# Density and maximum atomic spin moment across crystals that contain manganese

The table lists the density and maximum atomic spin moment of 13 crystals that contain manganese, calculated with PBE+U in SIESTA.

| crystal | structure | density (g/cm³) | max. spin moment of an atom (μB) |
|---|---|---|---|
| MnNiO3 | R-3 | 5.4 | 3.047 |
| CsRbMnHgF6 | P4_2/mmc | 5.4 | 4.685 |
| BaSrMnSnO6 | P3m1 | 5.4 | 2.987 |
| MnCoO3 | R-3 | 5.4 | 3.514 |
| CsMnF3 | cubic perovskite | 4.9 | 4.728 |
| MnNiF4 | Cmmm | 4.2 | 4.679 |
| MnHO2 | P2_1/c | 4.2 | 3.861 |
| CsRbMnF6 | F-43m | 3.7 | 2.932 |
| V2Mn2O7 | C2/m | 3.6 | 4.633 |
| MnCO3 | R-3c | 3.6 | 4.706 |
| MnFeS2O8 | C2/m | 3.5 | 4.690 |
| CsKMnF6 | F-43m | 3.4 | 2.931 |
| LiMnF4 | I4_1/amd | 3.2 | 3.805 |

The density says little about the maximum atomic spin moment in this set of crystals.